**A table of density and volume per atom for crystals of space group R3m**

Below are 12 crystals of space group R3m. For each one the table gives the density and volume per atom, as calculated with rigid-ion Morse in LAMMPS.

```
crystal      density (g/cm³)  volume per atom (Å³)
TiSi3O8                1.948                18.483
Si3SnO8                2.333                19.634
Ti2GeSnO8              2.399                23.939
TiGeSn2O8              2.654                25.335
Ca3SiO5                3.014                13.978
Sr3CaAl6O13            3.088                15.729
Sc2O3                  3.620                12.653
MgAl2O4                3.637                 9.279
Ca2Zn3O5               4.174                14.173
Mg3ZnO4                4.430                 9.478
ZnAl2O4                4.551                 9.557
ZnFe4NiO8              5.588                10.091
```

The table spans volume per atom values from 9.279 Å³ for MgAl2O4 up to 25.335 Å³ for TiGeSn2O8. In most cases, the crystals with a larger volume per atom show a lower density. Counterexample: TiGeSn2O8, volume per atom 25.335 Å³, density 2.654 g/cm³, against TiSi3O8, volume per atom 18.483 Å³, density 1.948 g/cm³. The volume per atom is larger for TiGeSn2O8, the density higher. TiGeSn2O8 is the denser of the two even though its volume per atom is larger. The reason is the atomic mass: its atoms average 40.49 u, against 21.68 u for TiSi3O8. Since density is mean atomic mass over volume per atom, the heavier atoms more than make up for the extra room.